Using PBEsol in GPAW, we calculated the Fermi velocity and density of states near the Fermi level of 9 crystals that contain titanium, and the results are listed below. For the record, PBE was used to relax the crystal structures before these values were calculated. The column for mean atomic mass is taken from the formula of each crystal, not from the calculations.

```json
[
  {"crystal": "TiVC2 (R-3m)", "mean atomic mass (u)": 31, "mean Fermi velocity (×10⁵ m/s)": 4.046, "DOS within 0.2 eV of the Fermi level (states/eV per atom)": 0.421},
  {"crystal": "TiNbC2 (R-3m)", "mean atomic mass (u)": 41, "mean Fermi velocity (×10⁵ m/s)": 6.052, "DOS within 0.2 eV of the Fermi level (states/eV per atom)": 0.321},
  {"crystal": "TiMoC2 (R-3m)", "mean atomic mass (u)": 42, "mean Fermi velocity (×10⁵ m/s)": 5.129, "DOS within 0.2 eV of the Fermi level (states/eV per atom)": 0.342},
  {"crystal": "TiTaC2 (R-3m)", "mean atomic mass (u)": 63, "mean Fermi velocity (×10⁵ m/s)": 6.637, "DOS within 0.2 eV of the Fermi level (states/eV per atom)": 0.302},
  {"crystal": "ZrTiGe2 (Amm2)", "mean atomic mass (u)": 71, "mean Fermi velocity (×10⁵ m/s)": 3.671, "DOS within 0.2 eV of the Fermi level (states/eV per atom)": 0.466},
  {"crystal": "TiTaCo2 (Pmm2)", "mean atomic mass (u)": 87, "mean Fermi velocity (×10⁵ m/s)": 2.616, "DOS within 0.2 eV of the Fermi level (states/eV per atom)": 0.971},
  {"crystal": "TiW (Cmmm)", "mean atomic mass (u)": 116, "mean Fermi velocity (×10⁵ m/s)": 4.019, "DOS within 0.2 eV of the Fermi level (states/eV per atom)": 1.400},
  {"crystal": "TiPt (Pmma)", "mean atomic mass (u)": 121, "mean Fermi velocity (×10⁵ m/s)": 3.308, "DOS within 0.2 eV of the Fermi level (states/eV per atom)": 1.020},
  {"crystal": "TiTaW (P3m1)", "mean atomic mass (u)": 138, "mean Fermi velocity (×10⁵ m/s)": 2.943, "DOS within 0.2 eV of the Fermi level (states/eV per atom)": 1.305}
]
```

For Fermi velocity, the extremes are TiTaC2 (6.637 ×10⁵ m/s), with the highest value, and TiTaCo2 (2.616 ×10⁵ m/s), with the lowest value. On the whole, Fermi velocity and density of states near the Fermi level pull in opposite directions here: where the Fermi velocity is higher, the density of states near the Fermi level is usually lower. Exceptions exist. For TiW, the Fermi velocity is 4.019 ×10⁵ m/s and the density of states near the Fermi level 1.400 states/eV per atom, for TiTaCo2 they are 2.616 ×10⁵ m/s and 0.971 states/eV per atom, so the Fermi velocity of TiW is higher while its density of states near the Fermi level is higher.